The 10 crystals of two elements in the table were treated with revPBE in SIESTA, and their density, volume per atom and c-axis Drude plasma energy are given as calculated.

```
crystal,density (g/cm³),volume per atom (Å³),c-axis Drude plasma energy (eV)
Ca2N (R-3m),2.148,24.26,0.9
LiMg (P4/mmm),1.246,20.82,6.9
NiMo (P4/mmm),9.584,13.40,5.7
AlCu (R-3m),5.369,14.00,7.4
WC (WC type),15.294,10.63,3.1
LiBi (P4/mmm),7.197,24.91,5.8
CuIr (P4/mmm),15.504,13.70,5.7
LiAs (P4/mmm),3.965,17.14,4.3
MoGe (WC type),8.517,16.43,3.9
MoC (WC type),8.534,10.50,3.8
```

Knowing the c-axis Drude plasma energy of a crystal in this set says little about its volume per atom. No crystal in the table exceeds AlCu in c-axis Drude plasma energy, at 7.4 eV, and none falls below Ca2N, at 0.9 eV. Because revPBE usually overestimates volumes slightly, the resulting densities are slightly low.